Calculated with r2SCAN in VASP, the maximum atomic spin moment, gap between filled and empty levels and defect formation energy of 7 point defects in crystals that contain chlorine are collected in the table below.

```
crystal       crystal structure                                      defect  max. spin moment of an atom (μB)  gap between filled and empty levels (eV)  defect formation energy (eV)
CsRbICl                    P4mm                Cl vacancy, cell of 31 atoms                               0.0                                      0.25                         4.473
Ba2BiSbCl2O4               Amm2  Cl vacancy (4-fold site), cell of 29 atoms                               0.0                                      0.57                         4.430
K2PdCl4                  P4/mmm                Cl vacancy, cell of 27 atoms                               0.7                                      0.79                         2.558
Cs2SnI4BrCl                I4mm           Cl interstitial, cell of 37 atoms                               0.2                                      0.00                         0.847
AlCuCl4                   P-42c                Cu vacancy, cell of 23 atoms                               0.3                                      0.00                         0.509
CsRbNi2Cl6                P-6m2            F interstitial, cell of 31 atoms                               1.6                                      0.11                        −0.326
CsCl                  CsCl type            F interstitial, cell of 33 atoms                               0.4                                      1.19                        −0.620
```

No clear relation between maximum atomic spin moment and gap between filled and empty levels shows up in this table.

For these neutral defects, the energies assume exchange of atoms with the pure elements.